# Gold vacancies: defect formation energy, outward shift of the neighbours and maximum shift of a host atom

Each row is one of 6 gold vacancies. The columns give the defect formation energy, outward shift of the neighbours and maximum shift of a host atom. These are calculated values, obtained with PET-OMAD-S in UPET 0.3.1.

| crystal | crystal structure | defect | defect formation energy (eV) | mean outward shift of neighbours (Å) | max. shift of a host atom (Å) |
|---|---|---|---|---|---|
| Al5AuW2 | P4/mmm | Au vacancy, cell of 31 atoms | 1.15 | −0.07 | 0.13 |
| Cu3Au | P-6m2 | Au vacancy, cell of 35 atoms | 0.37 | −0.05 | 0.07 |
| AuPt3 | C2/c | Au vacancy, cell of 31 atoms | 0.97 | −0.07 | 0.09 |
| Ga2InAu2 | P6_3/mmc | Au vacancy, cell of 29 atoms | 1.30 | −0.17 | 0.30 |
| Au5Sb | R32 | Au vacancy (next to 9 Au and 3 Sb), cell of 23 atoms | 0.33 | −0.06 | 0.13 |
| AuSn | NiAs type | Au vacancy, cell of 31 atoms | 0.67 | −0.11 | 0.17 |

Sorting by maximum shift of a host atom roughly reverses the order by outward shift of the neighbours. Crystals with a larger maximum shift of a host atom mostly have a smaller outward shift of the neighbours. One exception is the Au vacancy in Au5Sb. It has a larger maximum shift of a host atom than the Au vacancy in AuPt3 (0.13 Å against 0.09 Å), but its outward shift of the neighbours is larger (−0.06 Å against −0.07 Å). The largest outward shift of the neighbours belongs to the Au vacancy in Cu3Au (−0.05 Å). The smallest outward shift of the neighbours belongs to the Au vacancy in Ga2InAu2 (−0.17 Å). The defects listed have no charge. Their energies use the pure elements as the source and sink of atoms.